This table lists volume per atom, lattice parameter c and lattice parameter b for 11 crystals of space group Aem2 that contain selenium, all calculated with PBEsol in VASP 6.6.1.

```
crystal        volume per atom (Å³)   c (Å)  b (Å)
Ag2HgGeTe3Se                   29.8  12.288  8.861
CdAg2SnTe2Se2                  30.0  12.161  8.979
CuAgHgSnSe4                    25.9  12.088  8.268
MgCdSe2                        27.1  12.037  8.503
CdAg2SnSe2S2                   25.7  11.725  8.405
MgSnSeC                        20.8  11.590  7.530
AlInAg2Se4                     25.8  11.569  8.457
CdCu2SnSe4                     24.2  11.476  8.215
ZrZnCu2Se4                     22.5  11.396  8.019
CuAgHgGeSe4                    24.5  11.348  8.380
CuAg2AsSe4                     23.6  10.458  8.817
```

There's a general trend here: the larger the volume per atom, the larger the lattice parameter b, more or less. One exception is CuAgHgSnSe4 against CuAg2AsSe4: CuAgHgSnSe4 has the larger volume per atom (25.9 Å³ versus 23.6 Å³), but its lattice parameter b is smaller, 8.268 Å versus 8.817 Å. Not all of these crystals are known to be makeable. Some exist only on paper, and calculations like these don't settle the question.